**Band gap, effective hole mass, effective electron mass and formation energy of crystals that contain sulfur**

The table below lists the band gap, effective hole mass, effective electron mass and formation energy of 8 crystals that contain sulfur. I calculated all values with PBE+D3(BJ) in VASP.

```json
[
  {"crystal": "Al8Te4Se3S (P3m1)", "band gap (eV)": 0.876, "hole mass (mₑ)": 0.35, "electron mass (mₑ)": 0.5, "formation energy (eV/atom)": -0.46},
  {"crystal": "GaIn3S4 (Pm)", "band gap (eV)": 0.830, "hole mass (mₑ)": 0.28, "electron mass (mₑ)": 0.2, "formation energy (eV/atom)": -0.61},
  {"crystal": "As2SeS2 (Cm)", "band gap (eV)": 0.730, "hole mass (mₑ)": 0.27, "electron mass (mₑ)": 0.3, "formation energy (eV/atom)": -0.17},
  {"crystal": "Ga4Te2SeS (Pm)", "band gap (eV)": 0.487, "hole mass (mₑ)": 0.23, "electron mass (mₑ)": 0.3, "formation energy (eV/atom)": -0.45},
  {"crystal": "In6TeSe3S2 (Cm)", "band gap (eV)": 0.474, "hole mass (mₑ)": 0.17, "electron mass (mₑ)": 0.1, "formation energy (eV/atom)": -0.47},
  {"crystal": "Mo2TeSeS2 (R3m)", "band gap (eV)": 0.415, "hole mass (mₑ)": 0.88, "electron mass (mₑ)": 0.5, "formation energy (eV/atom)": -0.71},
  {"crystal": "ZrHf2SeS5 (P3m1)", "band gap (eV)": 0.381, "hole mass (mₑ)": 0.30, "electron mass (mₑ)": 0.6, "formation energy (eV/atom)": -1.62},
  {"crystal": "HfSn3Se3S5 (Cm)", "band gap (eV)": 0.362, "hole mass (mₑ)": 0.44, "electron mass (mₑ)": 0.5, "formation energy (eV/atom)": -0.70}
]
```

No crystal in the table has an effective electron mass above that of ZrHf2SeS5 (0.6 mₑ) or below that of In6TeSe3S2 (0.1 mₑ). I see a tendency for effective hole mass and effective electron mass to go up together, with some exceptions. Not every pair fits. The effective electron mass of Mo2TeSeS2 is smaller than that of ZrHf2SeS5 (0.5 mₑ against 0.6 mₑ), although the effective hole mass of Mo2TeSeS2 is larger (0.88 mₑ against 0.30 mₑ).